Table of volume per atom and density for crystals of space group P6/mmm

The table lists the volume per atom and density of 13 crystals of space group P6/mmm, calculated with PBE in VASP. The column for mean atomic mass comes from the formula, not from the calculations.

```
crystal	volume per atom (Å³)	mean atomic mass (u)	density (g/cm³)
Sc2Pb	24.1	99.04	6.8
Sr3Ta2O	46.5	106.79	3.8
LiSe6	32.3	68.68	3.5
Ga2SnO3	13.1	51.03	6.5
Li2HgI4	47.7	103.15	3.6
AlGa3N2	25.3	44.03	2.9
TaH5	5.1	31.00	10.1
TiCo2	12.5	55.24	7.3
MgB2Te4	24.0	79.47	5.5
LiGe2P3	20.8	40.85	3.3
MgSn4N	23.4	85.53	6.1
Ti2In	20.1	70.18	5.8
Zn2SbO3	12.5	50.09	6.6
```

The volume per atom and the density tend to move in opposite directions: a larger volume per atom usually comes with a lower density. Sc2Pb and Ti2In go against this tendency. Sc2Pb has the larger volume per atom (24.1 Å³ against 20.1 Å³), yet its density is higher: 6.8 g/cm³ against 5.8 g/cm³.

The higher density of Sc2Pb compared with Ti2In comes from its heavier atoms. The mean atomic mass is 99.04 u for Sc2Pb and 70.18 u for Ti2In, and this outweighs the larger volume per atom of Sc2Pb. The same happens with Sr3Ta2O and LiGe2P3: Sr3Ta2O has the larger volume per atom, 46.5 Å³ versus 20.8 Å³, while its density, 3.8 g/cm³, is higher than that of LiGe2P3, 3.3 g/cm³. Comparing Sr3Ta2O with LiGe2P3, the volume per atom points to a lower density for Sr3Ta2O. The heavier atoms of Sr3Ta2O, 106.79 u on average against 40.85 u, reverse this and make Sr3Ta2O the denser crystal. TaH5 has the highest density in the table, 10.1 g/cm³, and AlGa3N2 has the lowest density, 2.9 g/cm³. The 3 crystals that contain lithium have a mean density of 3.5 g/cm³, the others a mean of 6.1 g/cm³.